**Calculated values of ionisation energy, band gap and electron affinity for a set of films with (11-20) faces that contain tellurium**

Each row below is one of 17 films with (11-20) faces that contain tellurium, with its ionisation energy, band gap and electron affinity as calculated by VASP using HSE06. The structures used here were relaxed beforehand with PBEsol.

\begin{tabular}{lrrrrr}
\hline
crystal & crystal structure & film & ionisation energy (eV) & band gap (eV) & electron affinity (eV) \\
\hline
GeSnTe2(11-20) & C2/m & 8.6 Å & 4.595 & 0.709 & 3.89 \\
SnPb4TeSe4(11-20) & R3m & 6.5 Å & 4.651 & 0.796 & 3.85 \\
GeSn2Te2S(11-20) & P3m1 & 8.4 Å & 4.869 & 1.001 & 3.87 \\
Pb2TeSe(11-20) & R-3m & 8.9 Å & 5.021 & 1.420 & 3.60 \\
Ge4SnTe2S3(11-20) & R3m & 8.1 Å & 5.030 & 1.200 & 3.83 \\
Sn2TeSe(11-20) & R-3m & 4.3 Å & 5.087 & 1.521 & 3.57 \\
Ge3TeSeS(11-20) & P3m1 & 4.0 Å & 5.145 & 1.486 & 3.66 \\
LiScTe2(11-20) & R3m & 9.2 Å & 5.169 & 1.549 & 3.62 \\
Hg3Te2Se(11-20) & P3m1 & 6.8 Å & 5.465 & 1.380 & 4.08 \\
GaCuTeS(11-20) & R3m & 7.9 Å & 5.465 & 1.609 & 3.86 \\
Al2TeC(11-20) & R3m & 3.6 Å & 5.499 & 2.247 & 3.25 \\
MgZnHgTe3(11-20) & P3m1 & 9.0 Å & 5.766 & 2.192 & 3.57 \\
Cd2HgTe2Se(11-20) & P3m1 & 4.5 Å & 5.791 & 2.452 & 3.34 \\
CdTe(11-20) & wurtzite & 9.2 Å & 5.892 & 2.484 & 3.41 \\
MgCdTe2(11-20) & R3m & 4.6 Å & 6.154 & 3.187 & 2.97 \\
Mg4TeSeS2(11-20) & P3m1 & 6.3 Å & 6.278 & 3.452 & 2.83 \\
MgTe(11-20) & wurtzite & 11.4 Å & 6.428 & 3.461 & 2.97 \\
\hline
\end{tabular}

Crystals with a larger band gap tend to have a higher ionisation energy as well, though not in every case. The trend does not hold for Sn2TeSe(11-20) and Hg3Te2Se(11-20). Sn2TeSe(11-20) has a larger band gap than Hg3Te2Se(11-20) (1.521 eV and 1.380 eV). Its ionisation energy of 5.087 eV is still lower than the 5.465 eV of Hg3Te2Se(11-20). If you sort by band gap, MgTe(11-20) comes out on top with 3.461 eV, while GeSnTe2(11-20) sits at the bottom with 0.709 eV. The mean band gap is 3.073 eV for the 4 crystals that contain magnesium and 1.527 eV for all the others.